# Results for crystals that contain nitrogen: densities

Using VASP with PBEsol, I calculated the densities of 17 crystals that contain nitrogen, and these are the values. The mean atomic mass requires no calculation beyond the formula itself.

```
crystal	structure	density (g/cm³)	mean atomic mass (u)
YSc4Al2InN8	Pm	5.1	34
Hf2Nb2VN5	I4/mmm	10.5	66
Zr5CN4	C2/m	7.2	52
ZrPt2GeN4	Cm	9.4	76
MgReN2	P6_3/mmc	10.2	60
Sc2CoSiN4	P-6m2	4.3	29
TaCr2MoN4	Pmm2	9.9	55
TaV2N3	Cm	9.8	54
ZnGa2GeN4	I-42m	6.1	42
GaIn4N5	R3m	6.8	60
Si3P2N2	P2_1/m	2.9	25
Sc3MoN	Pm-3m	4.9	49
Zr3HfAlInN2	P3m1	7.9	78
CaCN2	R-3m	2.3	20
Ni2BrN	P-4m2	6.0	53
TaNb2V3N6	P-6	8.1	50
ScAl4InN6	Cm	4.1	29
```

Most crystals with a higher density also have a higher mean atomic mass. TaCr2MoN4 and Zr3HfAlInN2 go against this. TaCr2MoN4 has the higher density of the two (9.9 g/cm³ against 7.9 g/cm³), but its mean atomic mass of 55 u is lower than the 78 u of Zr3HfAlInN2. I find Zr3HfAlInN2 less dense than TaCr2MoN4, although its atoms are heavier. The explanation is the volume per atom, which is 16.394 Å³ for Zr3HfAlInN2 and 9.132 Å³ for TaCr2MoN4. The 3 crystals that contain vanadium have a mean density of 9.5 g/cm³, the others one of 6.2 g/cm³. The highest density I found is that of Hf2Nb2VN5 (10.5 g/cm³). The lowest density is that of CaCN2 (2.3 g/cm³).

I cannot tell from calculations of this kind whether all of these crystals can be made, and some exist only on paper.